Below are Poisson's ratio, estimated Vickers hardness and mean nearest-neighbour distance of 9 crystals that contain arsenic, calculated with GFN1-xTB using tblite 0.8.0.

| crystal | structure | Poisson's ratio | estimated Vickers hardness (GPa) | mean nearest-neighbour distance (Å) |
|---|---|---|---|---|
| In5AsP3N | Imm2 | 0.352 | 3.20 | 2.50 |
| Ga2InAs3 | P6_3mc | 0.318 | 3.73 | 2.49 |
| Ga4InAs4P | I-4 | 0.298 | 4.39 | 2.46 |
| Ga3In3AsP5 | Cm | 0.315 | 4.42 | 2.45 |
| Al2InAsP2 | Imm2 | 0.317 | 4.24 | 2.43 |
| Al3Ga2InAs3P3 | P1 | 0.315 | 4.05 | 2.41 |
| Al2GaAs2P | P1 | 0.298 | 4.68 | 2.40 |
| Al7AsP6 | Cm | 0.276 | 5.53 | 2.39 |
| Al5GaAs3P3 | Pmm2 | 0.290 | 5.04 | 2.39 |

On the whole, estimated Vickers hardness runs against Poisson's ratio: where the Poisson's ratio is higher, the estimated Vickers hardness tends to be lower. Compare Ga3In3AsP5 with Ga4InAs4P. Ga3In3AsP5 has the higher Poisson's ratio, 0.315 against 0.298, and still its estimated Vickers hardness of 4.42 GPa is higher than the 4.39 GPa of Ga4InAs4P.